Films that contain selenium: ionisation energy and minimum direct gap

The 15 films that contain selenium in the following table were each treated with PBE in GPAW 26.7.0, and the table shows the calculated ionisation energy and minimum direct gap. The geometries come from an earlier relaxation with PBEsol.

| crystal | crystal structure | film | ionisation energy (eV) | minimum direct gap (eV) |
|---|---|---|---|---|
| Cd2HgTe2Se(11-20) | P3m1 | 4.5 Å | 5.2 | 1.909 |
| Mg2Zn2TeSe3(11-20) | – | 8 Å, Te at the surface | 5.9 | 2.424 |
| ZnCd2SeS2(010) | Imm2 | 6.1 Å | 5.5 | 1.703 |
| Hg2SeS(010) | Cm | 4.3 Å | 5.4 | 1.630 |
| Cd5SeS4(100) | Imm2 | 4.2 Å | 5.9 | 2.261 |
| BeCdSeS(11-20) | R3m | 3.9 Å | 6.3 | 2.823 |
| MgCdSeS(11-20) | P3m1 | 6.3 Å | 6.2 | 2.473 |
| TeSe2(10-11) | – | 10 Å, Se at the surface | 5.0 | 0.240 |
| CdHgTeSe(11-20) | P3m1 | 6.7 Å | 5.4 | 1.363 |
| MgCdSe2(11-20) | R-3m | 3.9 Å | 5.3 | 1.269 |
| Bi3SbTe4Se2(010) | Cm | 4.3 Å | 4.4 | 1.155 |
| ZrSe2(100) | Pca2_1 | 6.7 Å | 4.1 | 0.832 |
| Zn2Cd2SeS3(11-20) | – | 8 Å, Se at the surface | 6.0 | 2.163 |
| CdHg2Se3(11-20) | P3m1 | 8.7 Å | 5.4 | 0.827 |
| Zn2TeSe(11-20) | P3m1 | 10.3 Å | 5.3 | 1.710 |

The minimum direct gap ranges from 0.240 eV for TeSe2(10-11) to 2.823 eV for BeCdSeS(11-20). The minimum direct gap and the ionisation energy broadly move together. A crystal with a larger minimum direct gap will usually have a higher ionisation energy, though not always. The trend does not hold everywhere. Compare Cd2HgTe2Se(11-20) and CdHgTeSe(11-20), with a minimum direct gap of 1.909 eV and 1.363 eV respectively. Although Cd2HgTe2Se(11-20) has the larger minimum direct gap, its ionisation energy of 5.2 eV is lower than the 5.4 eV found for CdHgTeSe(11-20). Although the minimum direct gap of ZrSe2(100) (0.832 eV) is almost equal to that of CdHg2Se3(11-20) (0.827 eV), their ionisation energies differ clearly, at 4.1 eV and 5.4 eV.